**Ionisation energy and band gap of films that contain hafnium**

The ionisation energy and band gap below are computed values. We got them with HSE06@PBE in GPAW, for 9 films that contain hafnium. We didn't relax the structures in this step. They'd been relaxed with PBEsol before.

| crystal | crystal structure | film | ionisation energy (eV) | band gap (eV) |
|---|---|---|---|---|
| HfGeO4(010) | P2_1/m | 5.8 Å | 9.030 | 6.20 |
| HfO2(100) | Pca2_1 | 5.2 Å | 8.649 | 5.92 |
| Hf2In2O7(010) | C2/m | 13.5 Å | 8.252 | 4.27 |
| ZrHfS4(010) | P2_1/c | 12.5 Å | 6.951 | 1.94 |
| Hf3Sn2O10(100) | – | 9 Å, Sn at the surface | 6.740 | 1.93 |
| HfGeTe4(110) | Cmc2_1 | 3.8 Å | 5.367 | 1.84 |
| HfSnS4(110) | – | 8 Å, S at the surface | 6.750 | 1.81 |
| Hf2SeO3(100) | – | 10 Å, Se at the surface | 6.137 | 1.73 |
| Hf3Sn3Se2S10(110) | – | 8 Å, Se at the surface | 6.613 | 1.64 |

- For the band gap, the two ends are HfGeO4(010) at 6.20 eV and Hf3Sn3Se2S10(110) at 1.64 eV.
- Now compare the ionisation energy with the band gap. A higher ionisation energy mostly comes with a larger band gap.
- The trend isn't perfect. Compare Hf3Sn3Se2S10(110) with HfGeTe4(110). Ionisation energy: 6.613 eV and 5.367 eV. Band gap: 1.64 eV and 1.84 eV. So Hf3Sn3Se2S10(110) has the higher ionisation energy, but its band gap is smaller.
- Split the table. The 5 crystals that contain oxygen have a mean band gap of 4.01 eV. The others have 1.81 eV.